For 12 crystals with the antifluorite structure, the density and lattice parameter a were computed at the PBE level in VASP and are listed here. The column for mean atomic mass came from the formula alone, not from the calculations.

```
crystal  density (g/cm³)  mean atomic mass (u)  a (Å)
Li2F                1.42                    11  5.358
K2Ni                1.89                    46  7.831
Rb2In               2.52                    95  9.103
Na2Sb               2.76                    56  7.388
Mg2Sn               3.52                    56  6.809
Si2Sn               4.09                    58  6.570
Ga2Cd               6.03                    84  6.520
Sb2As               6.21                   106  6.984
Zr2Br               6.24                    87  6.535
Co2Te               8.68                    82  5.727
Hg2Si               9.97                   143  6.548
Ta2Tl              13.74                   189  6.493
```

At the top of the range for density was Ta2Tl with 13.74 g/cm³. At the bottom was Li2F with 1.42 g/cm³. There was a general trend in the table for the mean atomic mass to be higher when the density was higher. An exception to this was found in Si2Sn compared with Rb2In: 4.09 g/cm³ against 2.52 g/cm³ for the density, which is higher for Si2Sn, but 58 u against 95 u for the mean atomic mass, which is lower for Si2Sn. Rb2In was less dense than Si2Sn even though its atoms were heavier. They took up more room, 62.85 Å³ per atom against 23.64 Å³, and that accounted for the difference. Another case that did not fit was Co2Te compared with Sb2As. With 8.68 g/cm³, Co2Te had the higher density of the two (Sb2As: 6.21 g/cm³). Its mean atomic mass, however, was lower, with 82 u for Co2Te and 106 u for Sb2As. Although the atoms of Sb2As were heavier, it was the less dense of the two, because they took up more room: 28.39 Å³ per atom against 15.66 Å³ for Co2Te.